Crystals that contain oxygen compared by band gaps

This table covers 16 crystals that contain oxygen. Its columns hold the band gaps, which we obtain from AM05 calculations in Elk 10.4.9. Before these calculations, we relax the crystal structures with PBEsol. Unlike the other columns, the mean atomic mass is not a calculated result but follows from the formula.

| crystal | band gap (eV) | mean atomic mass (u) |
|---|---|---|
| CuO (P4_2/mmc) | 0.0 | 39.8 |
| SrTiO3 (cubic perovskite) | 1.8 | 36.7 |
| HfTiSO (P3m1) | 0.0 | 68.6 |
| TaAgO3 (cubic perovskite) | 1.7 | 67.4 |
| Zr3HfO8 (C2/m) | 3.6 | 48.3 |
| Ba2ZrHfO6 (P4/mmm) | 3.3 | 64.0 |
| Sr3TeO2 (P-3m1) | 0.4 | 70.4 |
| La2PtO4 (I4/mmm) | 0.0 | 76.7 |
| BaTiO3 (Amm2) | 2.1 | 46.6 |
| In2O (Pn-3m) | 0.0 | 81.9 |
| PbTiO3 (Amm2) | 1.9 | 60.6 |
| TiSnO3 (P4mm) | 0.9 | 42.9 |
| SiO2 (Fd-3m) | 5.7 | 20.0 |
| Li2O (antifluorite) | 5.0 | 10.0 |
| Sc2SeO2 (I4/mmm) | 1.1 | 40.2 |
| MgO (rock salt) | 4.7 | 20.2 |

Where the mean atomic mass is higher, the band gap tends to be smaller. Compare Ba2ZrHfO6 and CuO. The mean atomic mass of Ba2ZrHfO6 is higher, 64.0 u against 39.8 u, but its band gap is larger: 3.3 eV against 0.0 eV.